### Table of elastic constant C12 and mean nearest-neighbour distance for crystals of two elements

The table lists the elastic constant C12 and mean nearest-neighbour distance of 6 crystals of two elements, calculated with LDA in Quantum ESPRESSO.

| crystal | structure | C12 (GPa) | mean nearest-neighbour distance (Å) |
|---|---|---|---|
| BaSe | rock salt | 14.2 | 3.246 |
| ZrSe2 | CdI2 type | 21.7 | 2.657 |
| AlN | wurtzite | 144.9 | 1.879 |
| ScAg | CsCl type | 89.8 | 2.886 |
| Mg3Sb | Cu3Au type | 37.0 | 3.121 |
| Ag2O | Pn-3m | 103.8 | 2.012 |

- As a tendency, crystals with a higher elastic constant C12 showed a smaller mean nearest-neighbour distance.
- ScAg and ZrSe2 went against this. ScAg had the higher elastic constant C12, 89.8 GPa against 21.7 GPa, but its mean nearest-neighbour distance, 2.886 Å, was larger than the 2.657 Å of ZrSe2.
- At the top of the range in mean nearest-neighbour distance stood BaSe with 3.246 Å, and at the bottom AlN with 1.879 Å.